The table that follows reports the ionisation energy, band gap and electron affinity of 11 films with (110) faces, each calculated with RPBE in GPAW. The calculations start from structures that had already been relaxed with PBEsol.

```
crystal,crystal structure,film,ionisation energy (eV),band gap (eV),electron affinity (eV)
InAlN2(110),P4/mmm,8.8 Å,3.6,0.6,3.0
Mg2Si(110),antifluorite,4.5 Å,3.7,0.6,3.1
PbS(110),rock salt,16.7 Å,4.4,0.9,3.5
AlSb(110),–,"9 Å, Sb at the surface",4.6,0.7,3.9
Al2SbAs(110),–,"9 Å, As at the surface",4.8,0.9,3.9
BPC2(110),P222_1,14.3 Å,4.9,0.4,4.5
ZnTe(110),zinc blende,17.2 Å,5.0,1.8,3.2
ZnCd2Te3(110),Cmc2_1,13.2 Å,5.2,1.7,3.5
GaP(110),zinc blende,15.4 Å,5.2,1.2,4.0
Li2GeO3(110),Cmc2_1,9.5 Å,5.5,3.5,2.0
MgWO4(110),I4_1/amd,9.5 Å,7.1,4.0,3.1
```

As a rule, though not without exceptions, a larger band gap goes along with a higher ionisation energy in this set. The trend does not hold for PbS(110) and BPC2(110). Although the band gap of PbS(110), 0.9 eV, is larger than that of BPC2(110), 0.4 eV, its ionisation energy is lower, at 4.4 eV against 4.9 eV. The values of the band gap span from 0.4 eV, found for BPC2(110), to 4.0 eV, found for MgWO4(110).